Computed band gaps across crystals of space group P2/m that contain oxygen

The table lists the band gaps of 6 crystals of space group P2/m that contain oxygen, calculated with PBE in CP2K 2026.2. Unlike the other columns, the mean atomic mass comes from the formula alone.

| crystal | band gap (eV) | mean atomic mass (u) |
|---|---|---|
| NaLiMn2O4 | 0.90 | 25.48 |
| Y4PClO4 | 1.34 | 48.60 |
| Y4AsClO4 | 0.94 | 53.00 |
| SrZrNbPbO6 | 0.00 | 57.49 |
| Y4SbClO4 | 0.00 | 57.68 |
| Co2PdPtO4 | 0.00 | 60.42 |

- On the whole, the mean atomic mass falls as the band gap rises.
- Y4PClO4 and NaLiMn2O4 run against this: Y4PClO4 has the larger band gap (1.34 eV against 0.90 eV), yet its mean atomic mass is higher, 48.60 u against 25.48 u.
- Moving one element down its group gives Y4PClO4 1.34 eV, Y4AsClO4 0.94 eV, Y4SbClO4 0.00 eV, and the band gap decreases at each step.